This table covers 11 crystals of four elements. The columns give degree of spin polarisation near the Fermi level and mean nearest-neighbour distance, calculated with LDA using VASP. Some of these crystals exist only on paper. Calculations like these cannot show which of them can be made.

```
crystal     structure  degree of spin polarisation (%)  mean nearest-neighbour distance (Å)
MnFe2NiB4          Pm                            36.91                               1.9325
EuSiCO           P3m1                            66.73                               1.9716
Mn6GaCuN2       Fm-3m                            13.38                               1.9897
Mn6ZnGeC2      P4/mmm                            18.30                               2.0090
SrCaVO4          I4mm                            67.80                               2.0219
La2TiMnO6       Fm-3m                            97.26                               2.0485
TaCo4Ni2Mo       Amm2                            21.56                               2.4394
Fe2Ni4SiGe     P4/mmm                            58.75                               2.4441
LiCdCo4Au2       Pmmm                            74.27                               2.5075
FeCoNi3Pt3      P-4m2                            56.09                               2.5354
MnCoAgSn        F-43m                            29.72                               2.6605
```

Of all entries, La2TiMnO6 has the highest degree of spin polarisation near the Fermi level (97.26 %). Mn6GaCuN2 has the lowest (13.38 %). The mean nearest-neighbour distance and the degree of spin polarisation near the Fermi level show no clear relation in this table. The mean nearest-neighbour distance hardly separates TaCo4Ni2Mo (2.4394 Å) from Fe2Ni4SiGe (2.4441 Å). The degree of spin polarisation near the Fermi level does, at 21.56 % and 58.75 %.